Calculations with PBE in SIESTA 5.4.2 gave the minimum direct gap, ionisation energy and electron affinity of 10 films with (100) faces. The table shows the results. The geometries come from an earlier relaxation with PBEsol.

```
crystal,crystal structure,film,minimum direct gap (eV),ionisation energy (eV),electron affinity (eV)
MgSiN2(100),Pna2_1,13.2 Å,2.41,4.60,2.3
Cs5Br4Cl(100),I4/m,5.6 Å,4.83,5.13,0.3
K2PtH4(100),I4/mmm,11.3 Å,2.68,4.65,2.1
NaMgF3(100),Pnma,11.0 Å,5.98,7.85,1.9
WO3(100),P4/ncc,13.2 Å,1.05,8.41,7.4
Si3Ge2C(100),I-4m2,"3.7 Å, H-capped",1.14,4.38,3.2
Zn5Te2S3(100),C2,17.8 Å,1.26,5.22,4.0
Zn2SeS(100),Pmn2_1,7.8 Å,2.85,6.10,3.2
NaScZn4N4(100),P2/m,17.3 Å,1.07,3.38,2.3
La4H3N3(100),P2/m,12.0 Å,1.74,3.63,2.2
```

- The minimum direct gap and the electron affinity tend to move in opposite directions. A larger minimum direct gap usually goes with a smaller electron affinity.
- Zn2SeS(100) and La4H3N3(100) go against this trend. Zn2SeS(100) has the larger minimum direct gap of the two, 2.85 eV against 1.74 eV. Yet its electron affinity is larger: 3.2 eV against 2.2 eV.
- Zn5Te2S3(100) likewise goes against the tendency when set beside NaScZn4N4(100). Its minimum direct gap of 1.26 eV exceeds the 1.07 eV of NaScZn4N4(100). However, the electron affinity of Zn5Te2S3(100) is larger: 4.0 eV, against 2.3 eV for NaScZn4N4(100).